## Band gaps of crystals that contain sulfur

I run LDA calculations in ABINIT for 8 crystals that contain sulfur, and the table shows the resulting band gaps. For the structures, I rely on relaxations done with PBEsol before the present calculations. Unlike the other columns, the mean atomic mass follows directly from the formula. Band gaps from LDA usually come out smaller than measured ones.

| crystal | band gap (eV) | mean atomic mass (u) |
|---|---|---|
| Ni3Pb2S2 (R-3m) | 0.0 | 93.51 |
| Cd2SeS (R3m) | 0.5 | 83.96 |
| HfS2 (P2_1/c) | 0.6 | 80.87 |
| Ba4SO3 (Pm-3m) | 1.8 | 78.67 |
| Cs2S3 (Cmc2_1) | 1.2 | 72.40 |
| ScCuTeS (Pmm2) | 0.0 | 67.04 |
| Na3NbS4 (P-43m) | 2.8 | 36.26 |
| LiZnPS4 (I-4) | 2.5 | 33.08 |

Crystals with a higher mean atomic mass mostly have a smaller band gap, though not without exception. HfS2 and ScCuTeS go against this: HfS2 has the higher mean atomic mass (80.87 u against 67.04 u), yet its band gap is larger, 0.6 eV against 0.0 eV.